### Table of band gaps for crystals of three elements

For 19 crystals of three elements, the band gaps were calculated with PBE0. The program used was PySCF. The table below shows the results. The structures used here are not relaxed with the same method. They were relaxed earlier with PBEsol. The mean atomic mass follows from the chemical formula alone, so it is not a calculated result.

| crystal | structure | band gap (eV) | mean atomic mass (u) |
|---|---|---|---|
| ZrSiO4 | Cmmm | 3.677 | 30.6 |
| GaAlN2 | P3m1 | 4.868 | 31.2 |
| SnSiO4 | Cmmm | 4.478 | 35.1 |
| HfSiO4 | F-43m | 7.228 | 45.1 |
| HfSiO4 | Cmmm | 4.266 | 45.1 |
| AlAgS2 | I-42d | 3.542 | 49.7 |
| NbCu3S4 | P-43m | 3.510 | 51.5 |
| ZrHfO4 | Cmmm | 5.981 | 55.6 |
| HfSnO4 | Cmmm | 4.621 | 60.2 |
| ScBiO3 | P3m1 | 3.013 | 60.4 |
| Si2Ge3Sn | I-4m2 | 1.452 | 65.5 |
| Cu2ICl | P3m1 | 2.252 | 72.4 |
| TiCoSb | half-Heusler | 2.206 | 76.2 |
| GaAlSb2 | P-4m2 | 1.636 | 85.1 |
| ZnCdTe2 | P3m1 | 2.191 | 108.2 |
| SnPb3S4 | P4/mmm | 0.476 | 108.6 |
| CsGeI3 | cubic perovskite | 1.584 | 117.2 |
| Pb2TeS | P3m1 | 0.939 | 143.5 |
| Hg4Te3S | P-43m | 0.000 | 152.2 |

HfSiO4 (F-43m) has the largest band gap, 7.228 eV. Hg4Te3S has the smallest, 0.000 eV. The table shows a tendency for the mean atomic mass to decrease as the band gap increases. Some crystals do not fit this tendency.

The tendency does not hold for ZrHfO4 and ZrSiO4. For ZrHfO4, the band gap is 5.981 eV and the mean atomic mass is 55.6 u. For ZrSiO4, they are 3.677 eV and 30.6 u. So ZrHfO4 has the larger band gap but the higher mean atomic mass. For the 4 crystals that contain hafnium, the mean band gap is 5.524 eV, compared with 2.388 eV for the others.